Here you will find 16 point defects in crystals that contain sulfur, each with its change in volume per atom and distance to the site's neighbours as calculated in CP2K at the rev-vdW-DF2 level.

```
crystal    crystal structure                                                                defect  change in volume (%)  mean distance to neighbours (Å)
Pb5Se4S                 Immm                                                                 25% P                  -3.6                           2.9876
SnS2                   Fd-3m                                            Li-doped, cell of 24 atoms                  -3.5                           2.6126
WS2                      R3m                                                                 25% V                  -2.2                           2.3668
Ge2TeS                    Pm                                                                25% Sb                  -2.2                           2.9282
KLuS2                   C2/m                     25% Hf, −1.5% biaxial strain in the (10-10) plane                  -2.1                           2.5981
W4SeS7                    Pm                                                               14.3% P                  -1.1                           2.4326
WMoS4                  P-6m2     N-doped, −1% biaxial strain in the (0001) plane, cell of 24 atoms                  -1.0                           2.0027
LiSbS2                  C2/c                       25% Sn, +0.5% biaxial strain in the (100) plane                  -0.6                           2.7608
HfS3                  P2_1/m                                            Nb-doped, cell of 48 atoms                  -0.6                           2.5730
WSeS                   P-3m1   N-doped, +1.5% biaxial strain in the (0001) plane, cell of 24 atoms                  -0.4                           2.0090
HfSnTe2S2               P3m1  Ga-doped, −0.5% biaxial strain in the (0001) plane, cell of 24 atoms                  -0.3                           2.6923
BiSI                    Pnma                                            Pb-doped, cell of 24 atoms                  -0.2                           2.8895
TaMoSe2S2              P-6m2                                             I-doped, cell of 24 atoms                   0.3                           2.7710
TiSnS4                  P2/m                                            Nb-doped, cell of 24 atoms                   1.4                           2.4915
ZrHfSnS6                P3m1                                            Bi-doped, cell of 36 atoms                   2.8                           3.0255
TaWS4                  P-6m2                                            Sb-doped, cell of 24 atoms                   4.1                           2.6096
```

The change in volume per atom ranges from -3.6 % for Pb5Se4S with 25% P up to 4.1 % for Sb-doped TaWS4. Knowing the change in volume per atom of a crystal in this table tells you little about its distance to the site's neighbours.